Here we have 10 crystals of three elements, and the table gives their volume per atom and minimum direct gap as we calculate them with PW91 in SIESTA 5.4.2. We work out the mean atomic mass from the formula, so it isn't a result of the calculations.

```
crystal	structure	mean atomic mass (u)	volume per atom (Å³)	minimum direct gap (eV)
GaInP2	R3m	61.62	24.1	0.484
Na4AgCl5	Immm	37.71	22.7	3.130
Zn4HgS5	R3m	62.24	21.6	0.923
CsSbF6	R-3	46.08	19.1	4.433
Mg5Zn3S8	R3m	35.88	17.8	1.056
TaNbO5	Pmc2_1	50.55	17.4	2.581
Sc5In2N7	I-4m2	39.46	15.1	1.730
Si3GeO8	P-4	23.74	14.6	5.010
Zn3CdO4	P3m1	46.57	13.2	0.262
BPO4	I-4	17.63	10.6	7.625
```

Minimum direct gap and mean atomic mass tend to pull in opposite directions here: a larger minimum direct gap usually comes with a lower mean atomic mass. Take CsSbF6 and Mg5Zn3S8. The minimum direct gap of CsSbF6 is larger, 4.433 eV against 1.056 eV, but its mean atomic mass, 46.08 u, is higher than that of Mg5Zn3S8, 35.88 u. Another pair that doesn't fit is Zn4HgS5 and Zn3CdO4. If you put their numbers side by side, the minimum direct gap is 0.923 eV for Zn4HgS5 and 0.262 eV for Zn3CdO4, so Zn4HgS5 has the larger minimum direct gap. The mean atomic mass, though, is 62.24 u for Zn4HgS5 and 46.57 u for Zn3CdO4, which makes it higher for Zn4HgS5. Of all these crystals, Zn3CdO4 shows the smallest minimum direct gap at 0.262 eV, while BPO4 reaches 7.625 eV, the largest minimum direct gap here.